The table below lists the work function and density of states near the Fermi level of 10 films with (100) faces that contain germanium, calculated with PBE in VASP. All structures used here had first been relaxed with LDA.

```
crystal          crystal structure                    film  work function (eV)  DOS within 0.2 eV of the Fermi level (states/eV per atom)
BaZrGe2(100)                Pmn2_1                   7.8 Å               2.781                                                      0.496
CaZnBeGe2(100)              P4/nmm                   8.1 Å               3.939                                                      0.256
Ni4Si2GeSn(100)                  –  9 Å, Sn at the surface               4.273                                                      0.345
Ni2SiGe(100)                  P2_1                  18.2 Å               4.542                                                      0.377
TaMnGe4(100)                  C2/m                  16.3 Å               4.573                                                      0.490
NiGe(100)                     Pnma                  10.5 Å               4.592                                                      0.431
Si3Ge2C(100)                 I-4m2                   7.2 Å               4.639                                                      0.230
W3Si4Ge2(100)                 C2/m                  17.8 Å               4.639                                                      0.313
Pt2SiGe(100)                Pmn2_1                   5.4 Å               4.739                                                      0.425
Ni4PtSi2Ge(100)                  –  9 Å, Pt at the surface               4.995                                                      0.482
```

No clear connection between the work function and the density of states near the Fermi level can be seen among these crystals. A similar work function does not mean a similar density of states near the Fermi level here: TaMnGe4(100) and W3Si4Ge2(100) have work functions of 4.573 eV and 4.639 eV, but densities of states near the Fermi level of 0.490 states/eV per atom and 0.313 states/eV per atom.